Density of states near the Fermi level, density and mean nearest-neighbour distance of crystals that contain iridium

For 7 crystals that contain iridium, the table gives the density of states near the Fermi level, density and mean nearest-neighbour distance as calculated with HSEsol in the unnamed plane-wave code. Unlike the other columns, the mean atomic mass comes directly from the formula rather than from the calculations.

| crystal | DOS within 0.2 eV of the Fermi level (states/eV per atom) | mean atomic mass (u) | density (g/cm³) | mean nearest-neighbour distance (Å) |
|---|---|---|---|---|
| Ti3Ir (Pm-3n) | 0.8 | 84 | 9.2 | 2.54 |
| BaNiIr2 (R3m) | 0.6 | 145 | 11.1 | 2.58 |
| IrMo (Pmma) | 0.5 | 144 | 16.8 | 2.68 |
| Cu3Ir (P6_3/mmc) | 0.5 | 96 | 13.1 | 2.57 |
| Zr3Al3PdIr2 (P-62m) | 0.4 | 94 | 9.2 | 2.65 |
| NiIrSi2 (Pmm2) | 0.2 | 77 | 10.5 | 2.34 |
| Al3NiCuIr (P4mm) | 0.1 | 66 | 8.8 | 2.51 |

In most cases, the crystal with the higher density also has the higher mean atomic mass. Compared with Zr3Al3PdIr2, NiIrSi2 has a higher density (10.5 g/cm³ against 9.2 g/cm³) but a lower mean atomic mass (77 u against 94 u), contrary to the trend. NiIrSi2 has the lighter atoms, yet Zr3Al3PdIr2 has the lower density. This follows from the volumes per atom, 16.95 Å³ for Zr3Al3PdIr2 and 12.15 Å³ for NiIrSi2: dividing mass by volume per atom gives the lower density for Zr3Al3PdIr2. With 16.8 g/cm³, IrMo tops the table in density, and Al3NiCuIr comes last with 8.8 g/cm³.